## Table of maximum atomic spin moment, maximum gap near the Fermi level and defect formation energy for point defects in crystals that contain potassium

This table collects calculated values of maximum atomic spin moment, maximum gap near the Fermi level and defect formation energy for 6 point defects in crystals that contain potassium. The calculations used PBEsol as implemented in GPAW 26.7.0.

```
crystal    crystal structure                                                                       defect  max. spin moment of an atom (μB)  max. gap near the Fermi level (eV)  defect formation energy (eV)
K4PtGeF12              P-3m1                                             H interstitial, cell of 37 atoms                              0.64                                 0.9                           0.3
KAlF4                 P4/mbm                                                 Al vacancy, cell of 23 atoms                              0.62                                 5.8                          16.4
K2Se                  I4/mmm  Se-on-K antisite, +1.5% biaxial strain in the (001) plane, cell of 24 atoms                              0.19                                 1.3                           5.7
K3Na3B2S6                P-1                              B-on-S antisite (site 1 of 3), cell of 28 atoms                              0.07                                 0.7                           5.6
CsKH2F4                 I422        Cs vacancy, +1.6% biaxial strain in the (001) plane, cell of 31 atoms                              0.06                                 6.6                           6.3
KMgF3       cubic perovskite                                                  F vacancy, cell of 39 atoms                              0.04                                 5.2                           6.7
```

Crystals with a higher defect formation energy tend to have a larger maximum gap near the Fermi level as well. Compare the Al vacancy in KAlF4 with the Cs vacancy in CsKH2F4. The defect formation energy is 16.4 eV for the Al vacancy in KAlF4 and 6.3 eV for the Cs vacancy in CsKH2F4. The maximum gap near the Fermi level, however, is 5.8 eV for the Al vacancy in KAlF4 and 6.6 eV for the Cs vacancy in CsKH2F4, so it is smaller for the Al vacancy in KAlF4. Of all crystals in the table, the Cs vacancy in CsKH2F4 has the largest maximum gap near the Fermi level, at 6.6 eV. The smallest maximum gap near the Fermi level belongs to the B-on-S antisite in K3Na3B2S6, at 0.7 eV. Only neutral defects are treated. The pure elements serve as the source and sink for the atoms exchanged.